A table of band gaps for crystals of space group C2/m

Below are the band gaps of 7 crystals of space group C2/m, obtained from WC calculations in GPAW 26.7.0. The crystal structures had been relaxed beforehand with rev-vdW-DF2. The mean atomic mass is not a calculated result but follows directly from the chemical formula.

```
crystal  band gap (eV)  mean atomic mass (u)
GeSnCl4           2.26                 55.52
CdSnCl4           2.76                 62.15
MnBr2             1.58                 71.58
SnPbCl4           2.38                 77.95
CoAuAs4           0.00                 92.60
CoAuSn4           0.00                121.79
CoAuSb4           0.00                123.82
```

Averaged over the 3 crystals that contain gold, the band gap is 0.00 eV, against 2.25 eV for the rest. The band gap broadly decreases as the mean atomic mass increases across the table. CdSnCl4 is an exception: its mean atomic mass is higher than that of GeSnCl4 (62.15 u against 55.52 u), yet its band gap is larger (2.76 eV against 2.26 eV).